Below are 15 point defects in crystals that contain cobalt. For each one, the table gives maximum atomic spin moment and density of states near the Fermi level. The values come from PBEsol calculations in GPAW.

| crystal | crystal structure | defect | max. spin moment of an atom (μB) | DOS within 0.4 eV of the Fermi level (states/eV per atom) |
|---|---|---|---|---|
| Al2CoIr | P4/mmm | 12.5% Ga | 0.30 | 0.3 |
| Co3Sn2S2 | R-3m | In-doped, cell of 28 atoms | 0.25 | 0.5 |
| Co3S4 | Fd-3m | 16.7% Al | 1.04 | 0.6 |
| GaFeCo2 | Heusler | Sn-doped, cell of 32 atoms | 2.68 | 0.6 |
| CaCo2As2 | I4/mmm | 10% Cu | 0.61 | 0.7 |
| Fe2Co3Cu3 | P-4m2 | 16.7% Ni | 2.64 | 0.8 |
| FeCo | CsCl type | Au-doped, cell of 32 atoms | 2.67 | 0.8 |
| Fe3Co | R-3m | 12.5% Ni | 2.42 | 0.9 |
| Fe2Co3Ni3 | P-4m2 | 8.33% Al | 2.66 | 0.9 |
| Co | hcp | Zn-doped, cell of 36 atoms | 1.66 | 1.0 |
| CoNiPt | I4mm | Pt-on-Ni antisite, cell of 27 atoms | 1.87 | 1.1 |
| Fe2CoNi | Pmmm | 25% Ru | 2.12 | 1.3 |
| Co3Rh | Cu3Au type | Au-doped, cell of 32 atoms | 1.70 | 1.3 |
| TaCo4W | P-6m2 | 4.17% Fe | 1.22 | 1.4 |
| Co2Mo | I4_1/amd | Ta-doped, −1.2% biaxial strain in the (001) plane, cell of 24 atoms | 0.46 | 1.6 |

Ta-doped Co2Mo has the highest density of states near the Fermi level, at 1.6 states/eV per atom. Al2CoIr with 12.5% Ga has the lowest, at 0.3 states/eV per atom. Sorting by maximum atomic spin moment gives no clear order in density of states near the Fermi level. The two look unrelated in this set.